# Calculated minimum direct gap and effective hole mass of crystals of three elements

The table below gives the minimum direct gap and effective hole mass of 9 crystals of three elements, as calculated with RPBE in Quantum ESPRESSO 7.5. These calculations start from structures that had been relaxed with PBE. The column of mean atomic mass is derived from the chemical formulae rather than from the calculations.

| crystal | structure | mean atomic mass (u) | minimum direct gap (eV) | hole mass (mₑ) |
|---|---|---|---|---|
| Si5GeN8 | Pm | 23.2 | 4.189 | 1.1 |
| TiSiC2 | R3m | 25.0 | 1.425 | 1.4 |
| Ga3AlN4 | Pm | 36.5 | 2.327 | 0.6 |
| Al2AsP | R3m | 40.0 | 2.173 | 0.3 |
| InPS4 | I-4 | 45.7 | 2.525 | 1.0 |
| ScTaO4 | P2_1/c | 48.3 | 3.800 | 1.5 |
| Ga3InP4 | R3m | 56.0 | 0.992 | 0.2 |
| Al3InAs4 | P-43m | 61.9 | 1.208 | 0.2 |
| Al2SbAs | R3m | 62.7 | 0.445 | 0.2 |

In general, a larger minimum direct gap is accompanied by a larger effective hole mass, though the relation is not strict. The tendency does not hold for Ga3AlN4 and TiSiC2. With a minimum direct gap of 2.327 eV, Ga3AlN4 lies above TiSiC2 at 1.425 eV, yet the effective hole mass of Ga3AlN4 is smaller, with 0.6 mₑ against 1.4 mₑ. A mean effective hole mass of 0.2 mₑ is found for the 3 crystals that contain arsenic, and one of 1.0 mₑ for all other crystals in the table.